### Computed electron affinity, ionisation energy and minimum direct gap of films with (100) faces that contain selenium

Below are the electron affinity, ionisation energy and minimum direct gap of 11 films with (100) faces that contain selenium, all calculated with HSE06@PBE in GPAW 26.7.0. Before these calculations, I relaxed the structures with PBE.

\begin{tabular}{lrrrrr}
\hline
crystal & crystal structure & film & electron affinity (eV) & ionisation energy (eV) & minimum direct gap (eV) \\
\hline
Pb2SeS(100) & Pmmn & 8.6 Å & 3.27 & 5.1 & 1.907 \\
Pb3SeS2(100) & Imm2 & 8.6 Å & 3.43 & 5.2 & 1.831 \\
GaInTeSe(100) & C2 & 8.4 Å & 3.87 & 5.2 & 1.608 \\
Te5Se(100) & P2 & 17.4 Å & 4.50 & 5.2 & 1.042 \\
GaTlTeSe(100) & P4/mbm & 8.5 Å & 4.63 & 5.8 & 1.575 \\
Cd3TeSeS(100) & Imm2 & 4.4 Å & 3.55 & 5.9 & 2.327 \\
In2SeS(100) & Pmn2\_1 & 4.1 Å & 4.35 & 6.1 & 1.841 \\
Al2SeS(100) & Pmn2\_1 & 3.7 Å & 3.09 & 6.1 & 3.100 \\
ZnCd2Se3(100) & I-4m2 & 8.5 Å & 4.08 & 6.3 & 2.195 \\
Ge4Se5S3(100) & C2 & 15.3 Å & 4.09 & 6.4 & 2.266 \\
Li3PSe2S2(100) & P-42\_1m & 15.4 Å & 3.72 & 6.6 & 2.887 \\
\hline
\end{tabular}

- Broadly speaking, a crystal with a higher ionisation energy also has a larger minimum direct gap, but the pattern is not strict.
- GaTlTeSe(100) doesn't follow this. Its ionisation energy is higher than that of Pb2SeS(100) (5.8 eV against 5.1 eV), yet its minimum direct gap, 1.575 eV, is smaller than the 1.907 eV of Pb2SeS(100).
- Ge4Se5S3(100) and Al2SeS(100) are another exception: Ge4Se5S3(100) has the higher ionisation energy (6.4 eV against 6.1 eV), yet its minimum direct gap is smaller than that of Al2SeS(100) (2.266 eV against 3.100 eV).
- Li3PSe2S2(100) has the highest ionisation energy in the table, at 6.6 eV, and Pb2SeS(100) the lowest, at 5.1 eV.